Calculated lattice parameter a and density for crystals of space group Fm-3m that contain fluorine

The following table covers 9 crystals of space group Fm-3m that contain fluorine. It shows their calculated lattice parameter a and density, obtained with LDA in VASP 6.6.1. The mean atomic mass follows from the formula alone. No calculation of the crystal is needed for it.

```
crystal    a (Å)  mean atomic mass (u)  density (g/cm³)
Cs2NaBiF6  8.926                    61             5.71
Cs2KYF6    9.180                    51             4.36
Cs2NaFeF6  8.481                    46             4.99
Cs2NaYF6   8.783                    49             4.82
Cs2RbYF6   9.389                    55             4.45
HfCoF6     7.876                    44             4.78
Cs2LiYF6   8.545                    48             5.06
Cs2RbBiF6  9.561                    67             5.12
Cs2InBiF6  9.440                    70             5.56
```

Of all the crystals here, Cs2RbBiF6 has the largest lattice parameter a, with 9.561 Å. The smallest lattice parameter a is found for HfCoF6, with 7.876 Å. The lattice parameter a and the mean atomic mass tend to move together. A crystal with a larger lattice parameter a usually has a higher mean atomic mass as well.

The tendency does not hold everywhere. Take Cs2KYF6 and Cs2NaBiF6. The lattice parameter a of Cs2KYF6 is 9.180 Å and that of Cs2NaBiF6 is 8.926 Å, so Cs2KYF6 has the larger lattice parameter a. Even so, the mean atomic mass of Cs2KYF6 is lower than that of Cs2NaBiF6, 51 u compared with 61 u. Cs2RbYF6 and Cs2InBiF6 have nearly the same lattice parameter a, 9.389 Å and 9.440 Å. Their values of mean atomic mass, however, differ clearly: 55 u against 70 u. As a rule, LDA underestimates volumes slightly. The densities it gives are then slightly too high.